**Volume per atom, density of states near the Fermi level and density of crystals of space group R-3m that contain oxygen**

We ran WC calculations in SIESTA for 8 crystals of space group R-3m that contain oxygen. The table shows the resulting volume per atom, density of states near the Fermi level and density.

```
crystal  volume per atom (Å³)  DOS within 0.2 eV of the Fermi level (states/eV per atom)  density (g/cm³)
TiCuO2                 10.980                                                      0.560             5.42
InCu3O2                15.434                                                      0.081             6.05
NiCuO2                 10.142                                                      0.527             6.31
NiAgO2                 11.204                                                      0.561             7.36
NiPdO2                 10.493                                                      0.600             7.80
CuAuO2                 13.975                                                      0.471             8.69
Pb2SO                  21.325                                                      0.018             9.00
NiAuO2                 11.261                                                      0.521            10.60
```

In most cases, the crystal with the larger volume per atom has the lower density of states near the Fermi level. Not all crystals follow this. NiAgO2 has a larger volume per atom than NiCuO2, 11.204 Å³ against 10.142 Å³. Its density of states near the Fermi level, 0.561 states/eV per atom, is still higher than the 0.527 states/eV per atom of NiCuO2. The density of states near the Fermi level follows no single direction down the group. The values are NiCuO2 0.527 states/eV per atom, NiAgO2 0.561 states/eV per atom, NiAuO2 0.521 states/eV per atom.